Calculated elastic constant C12 and mean nearest-neighbour distance of crystals of two elements

This table holds the elastic constant C12 and mean nearest-neighbour distance that I calculated for 9 crystals of two elements. The calculations were done with PBE in SIESTA.

```
crystal               C12 (GPa)  mean nearest-neighbour distance (Å)
AuHg (NiAs type)          92.56                               2.8346
Mg2Ge (antifluorite)      21.04                               2.7953
PtIr3 (Cu3Au type)       236.42                               2.7536
NiPt3 (Cu3Au type)       214.16                               2.7407
Zn3W (Cu3Au type)        125.09                               2.7159
RuSi (CsCl type)         121.78                               2.5521
TiN (NiAs type)          159.92                               2.1324
GaN (zinc blende)        116.51                               1.9795
AlF3 (R-3c)              -44.26                               1.8317
```

In this table, knowing the mean nearest-neighbour distance of a crystal tells me little about its elastic constant C12.